Table of maximum shift of a host atom, outward shift of the neighbours and defect formation energy for point defects in crystals that contain tungsten

This table holds calculated maximum shift of a host atom, outward shift of the neighbours and defect formation energy for 10 point defects in crystals that contain tungsten. The method is PET-OMAD-S, and the program is UPET.

| crystal | crystal structure | defect | max. shift of a host atom (Å) | mean outward shift of neighbours (Å) | defect formation energy (eV) |
|---|---|---|---|---|---|
| NbWSi3Ge | Amm2 | Ge-on-W antisite, cell of 36 atoms | 0.1 | 0.11 | 3.5 |
| WMoN2 | Pmm2 | Mo vacancy (site 1 of 2), cell of 31 atoms | 0.1 | 0.05 | -0.8 |
| HfW5N6 | P-31m | W vacancy (site 1 of 3), cell of 35 atoms | 0.3 | 0.05 | -0.1 |
| Al5W | P6_322 | Al-on-W antisite, cell of 36 atoms | 0.1 | 0.04 | 0.9 |
| Ru6WMo | P-6m2 | Mo-on-Ru antisite (site 2 of 2), cell of 24 atoms | 0.1 | 0.02 | 0.5 |
| W2MoC3 | P-6m2 | C vacancy (next to 3 Mo and 3 W), cell of 23 atoms | 0.0 | 0.02 | 2.2 |
| Ti2TaWN2 | P4mm | W-on-Ti antisite (site 1 of 2), cell of 24 atoms | 0.0 | 0.01 | 0.3 |
| Ti2Al12WMo | I4/mmm | Mo-on-Ti antisite, cell of 32 atoms | 0.1 | 0.00 | 0.4 |
| WB | Cmcm | B vacancy, cell of 27 atoms | 0.0 | -0.02 | -0.2 |
| HfWO4 | P4/mmm | W-on-Hf antisite, cell of 24 atoms | 0.0 | -0.04 | 5.7 |

The defect formation energy ranges from -0.8 eV for the Mo vacancy in WMoN2 up to 5.7 eV for the W-on-Hf antisite in HfWO4. Between the maximum shift of a host atom and the defect formation energy there is no clear pattern here.